# Computed volume per atom and Fermi velocity of crystals that contain vanadium

The following table covers 20 crystals that contain vanadium. It shows their calculated volume per atom and Fermi velocity, obtained with PBE in CP2K 2026.2. The mean atomic mass is not a calculated result. It follows directly from the formula of each crystal.

```
crystal              volume per atom (Å³)  mean Fermi velocity (×10⁵ m/s)  mean atomic mass (u)
VMoN2 (P3m1)                        9.407                             2.3                 43.73
VO (rock salt)                      9.224                             4.1                 33.47
NbVN2 (P3m1)                       12.053                             2.7                 42.97
ZrVSi2 (P4/mmm)                    17.331                             2.9                 49.58
VC (WC type)                        9.366                             2.9                 31.48
VSi (Cmmm)                         13.012                             4.5                 39.51
V2Ni (antifluorite)                14.583                             2.3                 53.53
NbVW2 (P2/m)                       15.913                             4.9                127.88
NbV (CsCl type)                    15.944                             4.1                 71.92
VNiPt (Imm2)                       13.180                             3.5                101.57
NbVCO (P3m1)                       10.278                             2.9                 42.96
VWSi2 (Pmm2)                       14.110                             3.6                 72.74
TiVWC (R3m)                        13.125                             2.3                 73.67
VMn (CsCl type)                    11.951                             5.2                 52.94
NbVP2 (Imm2)                       14.793                             2.4                 51.45
TaVRe2 (P2/m)                      15.177                             5.6                151.08
NbVBC (P3m1)                       10.613                             5.2                 41.67
ScVMo2 (P2/m)                      16.233                             3.7                 71.95
V2H (C2/m)                          9.697                             3.3                 34.30
NbVSiC (R3m)                       13.039                             3.5                 45.99
```

Of all the crystals here, ZrVSi2 has the largest volume per atom, with 17.331 Å³. The smallest volume per atom is found for VO, with 9.224 Å³. The volume per atom and the mean atomic mass tend to move together. A crystal with a larger volume per atom usually has a higher mean atomic mass as well. Not every pair fits. Compare ZrVSi2 (volume per atom 17.331 Å³, mean atomic mass 49.58 u) with VNiPt (volume per atom 13.180 Å³, mean atomic mass 101.57 u). The volume per atom is larger for ZrVSi2, and yet the mean atomic mass is lower. The same kind of exception appears for VSi and VMoN2. Although VSi has the larger volume per atom of the two (13.012 Å³ against 9.407 Å³), its mean atomic mass of 39.51 u is lower than that of VMoN2, which is 43.73 u. The volume per atom alone does not fix the mean atomic mass. NbVW2 and NbV have a similar volume per atom, 15.913 Å³ and 15.944 Å³, and still a clearly different mean atomic mass, 127.88 u and 71.92 u. It is worth remembering that some of these crystals exist only on paper. Calculations of this kind cannot show whether all of them can be made.